## Calculated electron affinity, minimum direct gap and ionisation energy of films that contain indium

We report the electron affinity, minimum direct gap and ionisation energy of 10 films that contain indium, calculated at the PBEsol level with CP2K. Structural relaxation was done separately, with r2SCAN.

```
crystal,crystal structure,film,electron affinity (eV),minimum direct gap (eV),ionisation energy (eV)
Na3In2CoO6(010),C2/m,9.4 Å,3.3,0.6,3.7
Al2InSb3(100),I-4m2,4.4 Å,3.8,1.2,5.0
In3P2N(11-20),P3m1,5.9 Å,4.6,0.7,5.1
Al2In3As3P2(11-20),R3m,8.3 Å,4.1,1.4,5.4
GaInAs2(11-20),P3m1,4.1 Å,3.7,1.8,5.5
MgHfIn2O6(11-20),P-3m1,5.2 Å,3.9,1.7,5.6
In2O3(0001),R-3c,4.8 Å,4.5,1.1,5.6
AlGaIn3P5(11-20),R3m,4.0 Å,3.7,2.1,5.7
AlGa2InP4(010),Cm,7.8 Å,4.0,1.9,5.7
InGaZnO4(11-20),R3m,6.6 Å,4.8,1.6,6.4
```

The minimum direct gap ranges from 0.6 eV for Na3In2CoO6(010) to 2.1 eV for AlGaIn3P5(11-20). The ionisation energy and the minimum direct gap broadly rise together: where the ionisation energy is higher, the minimum direct gap is mostly larger.

An exception appears for In2O3(0001) and Al2In3As3P2(11-20), where In2O3(0001) has the higher ionisation energy (5.6 eV against 5.4 eV) but a smaller minimum direct gap (1.1 eV against 1.4 eV). Likewise, InGaZnO4(11-20) combines a higher ionisation energy than GaInAs2(11-20) (6.4 eV compared with 5.5 eV) with a minimum direct gap that is smaller (1.6 eV compared with 1.8 eV). The mean minimum direct gap comes to 1.9 eV across the 4 crystals that contain gallium, and to 1.1 eV across the others.